### Calculated longitudinal speed of sound, Debye temperature and maximum zone-centre phonon frequency without LO shift of crystals of three elements

Below are 9 crystals of three elements. Their longitudinal speed of sound, Debye temperature and maximum zone-centre phonon frequency without LO shift come from calculations with MACE-MPA-0 in MACE 0.3.16.

```
crystal,structure,longitudinal speed of sound (km/s),elastic Debye temperature (K),"max. phonon at Γ, no LO shift (cm⁻¹)"
In2SeS,Pmn2_1,2.601,162.1,283.1
EuPdSb,P6_3/mmc,3.284,182.4,165.3
YTaO4,Pbcn,6.229,471.1,813.2
WPO5,P4/nmm,5.556,435.8,1042.5
CoPtW6,P4/mmm,4.319,251.5,125.7
AuRhSn2,P-3m1,3.631,199.6,174.8
HfTaSi,Ima2,5.033,352.4,303.9
La2PN,P4/mmm,5.183,348.1,245.4
SiGe4C5,Cm,7.363,592.4,830.3
```

Of all the crystals, SiGe4C5 has the highest Debye temperature (592.4 K). In2SeS has the lowest Debye temperature (162.1 K). The longitudinal speed of sound and the Debye temperature tend to rise together. A crystal with a higher longitudinal speed of sound usually has a higher Debye temperature too. La2PN does not fit the trend when compared with HfTaSi. It has the higher longitudinal speed of sound of the two (5.183 km/s and 5.033 km/s). However, its Debye temperature is lower (348.1 K and 352.4 K).